The rows hold 14 crystals of space group C2/m. Their density and mean nearest-neighbour distance are calculated values, obtained with GFN1-xTB in tblite 0.8.0. The mean atomic mass was not computed. It is read off the chemical formula.

\begin{tabular}{lrrr}
\hline
crystal & mean atomic mass (u) & density (g/cm³) & mean nearest-neighbour distance (Å) \\
\hline
TaW6 & 183.43 & 18.4 & 2.772 \\
CdPb5Se6 & 135.19 & 8.6 & 2.911 \\
Nb2CrSe4 & 79.10 & 7.7 & 2.462 \\
HfTi5N6 & 41.82 & 7.5 & 2.055 \\
ZrTi5N6 & 34.55 & 6.2 & 2.044 \\
ZrTi7N8 & 33.65 & 6.1 & 2.047 \\
ZnGa4CdO8 & 41.76 & 6.0 & 1.943 \\
Ti2V2CN & 37.27 & 5.6 & 1.938 \\
Ti5CN4 & 30.74 & 5.5 & 2.076 \\
Ti4CN3 & 30.69 & 5.4 & 2.088 \\
Zr2HfWS8 & 66.77 & 4.9 & 2.482 \\
TiMo2SnS8 & 51.25 & 4.4 & 2.388 \\
SiGe2 & 57.78 & 4.1 & 2.460 \\
B3AsN2 & 22.56 & 3.9 & 1.570 \\
\hline
\end{tabular}

Sort the rows by mean atomic mass, and the mean nearest-neighbour distance mostly rises along with it. One exception is ZnGa4CdO8. Its mean atomic mass is higher than that of Ti4CN3, 41.76 u against 30.69 u. Yet its mean nearest-neighbour distance is smaller, 1.943 Å against 2.088 Å. The mean nearest-neighbour distance of CdPb5Se6 is the largest here, at 2.911 Å. That of B3AsN2 is the smallest, at 1.570 Å.